# Crystals that contain antimony, with net spin moments per atom

This table holds calculated net spin moments per atom for 8 crystals that contain antimony. The method is r2SCAN, and the program is VASP. The geometries come from an earlier relaxation with PBE, not from the method used for the values. The mean atomic mass is not a calculated result. It follows from the formula.

```
crystal	structure	mean atomic mass (u)	net moment per atom (μB)
Ba2GdSbO6	Fm-3m	64.97	0.70
GaFeSb2O6	R3	46.51	0.50
CrWSb2	P-3m1	119.84	1.09
Mn3Ga2Co6Sb	P-3m1	64.97	1.23
GdMn2Sb2	P-3m1	102.13	3.17
MnCo2Sb	Heusler	73.64	1.50
Mn2Sb	P4/nmm	77.21	0.00
BaMnSb2	I4/mmm	108.95	0.00
```

In this table the net spin moment per atom and the mean atomic mass show no clear relation.